Computed density and density of states near the Fermi level for crystals of three elements

The table lists the calculated density and density of states near the Fermi level of 15 crystals of three elements. All values were obtained with PBEsol in Quantum ESPRESSO 7.5.

```
crystal             density (g/cm³)  DOS within 0.2 eV of the Fermi level (states/eV per atom)
GaCuSe2 (P6_3/mmc)             5.42                                                      0.089
Hf2W2N5 (C2/m)                13.10                                                      0.210
Ge2Pb5C3 (R3m)                 8.94                                                      0.280
Al2RhIr (Heusler)             10.94                                                      0.305
NiPtGe2 (Pmn2_1)              11.25                                                      0.315
ZrNb4N5 (Immm)                 8.23                                                      0.359
ZrTi3N4 (R-3m)                 6.09                                                      0.388
CuSiSb2 (P4/mmm)               7.14                                                      0.500
LiVO2 (R-3m)                   4.55                                                      0.531
InTlBi2 (P4/mmm)              10.47                                                      0.557
V2CN (P4/mmm)                  6.19                                                      0.629
NbAl2Ir (I-4m2)                9.32                                                      0.643
LiMgPt6 (P4/mmm)              17.26                                                      0.727
Ti3Mo3Si4 (Amm2)               6.30                                                      0.728
LiY6In (P-6m2)                 4.87                                                      1.403
```

For the crystals in the table, the density gives no clear indication of the density of states near the Fermi level. The density is highest for LiMgPt6 (17.26 g/cm³) and lowest for LiVO2 (4.55 g/cm³).